### Survey of density, mean nearest-neighbour distance, minimum optical phonon frequency and maximum zone-centre phonon frequency without LO shift across crystals of three elements

The 8 crystals of three elements considered here were each calculated with WC, using SIESTA, and their density, mean nearest-neighbour distance, minimum optical phonon frequency and maximum zone-centre phonon frequency without LO shift are collected in the table.

| crystal | structure | density (g/cm³) | mean nearest-neighbour distance (Å) | min. optical phonon at Γ (cm⁻¹) | max. phonon at Γ, no LO shift (cm⁻¹) |
|---|---|---|---|---|---|
| Li2HCl | R-3m | 1.611 | 2.303 | 231.6 | 750 |
| CoNi2Sn | F-43m | 9.776 | 2.534 | 188.6 | 257 |
| Li2CuSb | F-43m | 5.292 | 2.728 | 138.6 | 377 |
| ZrSiO4 | Cmmm | 4.904 | 1.858 | 119.3 | 837 |
| MgHfSi | P6_3/mmc | 7.280 | 2.720 | 99.9 | 394 |
| AgBiS2 | R-3m | 7.374 | 2.748 | 79.6 | 256 |
| CoCuSn2 | Pnnm | 8.625 | 2.550 | 68.4 | 272 |
| Li2PbO2 | C2/c | 5.746 | 1.926 | −147.1 | 753 |

Among the crystals in the table, CoNi2Sn has the highest density, at 9.776 g/cm³, and Li2HCl has the lowest density, at 1.611 g/cm³. For most pairs of crystals in the table, the one with the higher density has the lower maximum zone-centre phonon frequency without LO shift. An exception is CoNi2Sn. Its density (9.776 g/cm³) is higher than that of AgBiS2 (7.374 g/cm³), yet its maximum zone-centre phonon frequency without LO shift, 257 cm⁻¹, is higher than the 256 cm⁻¹ of AgBiS2. The mean density is 4.216 g/cm³ for the 3 entries that contain lithium and 7.592 g/cm³ for all other entries. Negative entries in the phonon frequency table represent imaginary frequencies. Their presence shows that the structure is not stable in the form considered.